## On the longitudinal speed of sound and transverse speed of sound of crystals of space group Pm

The table below collects the longitudinal speed of sound and transverse speed of sound of 14 crystals of space group Pm, all of which were calculated with PBE in VASP 6.6.1.

```
crystal	longitudinal speed of sound (km/s)	transverse speed of sound (km/s)
Al2In2Sb2AsP	4.335	2.4
NbW2Mo	5.420	2.9
SiGe	6.225	3.8
ScAl2GaN4	8.411	4.6
La2YScO6	4.592	2.5
Sr2CaMgC4O12	5.634	2.9
Al3InP2N2	7.145	4.0
Al2GaInSb2As2	4.316	2.4
SrPbS2O6	4.058	2.2
AlGaSbAs	4.594	2.6
BaTiSO2	4.577	2.5
AlGaB2N4	9.837	5.6
Si7SnC8	10.421	6.5
Pt3IrSi4	4.911	2.5
```

On the whole, crystals with a higher transverse speed of sound also tend to have a higher longitudinal speed of sound, although the tendency is not without exceptions. An exception can be seen in AlGaSbAs compared with Pt3IrSi4, since AlGaSbAs has a higher transverse speed of sound (2.6 km/s as opposed to 2.5 km/s) but a lower longitudinal speed of sound (4.594 km/s as opposed to 4.911 km/s).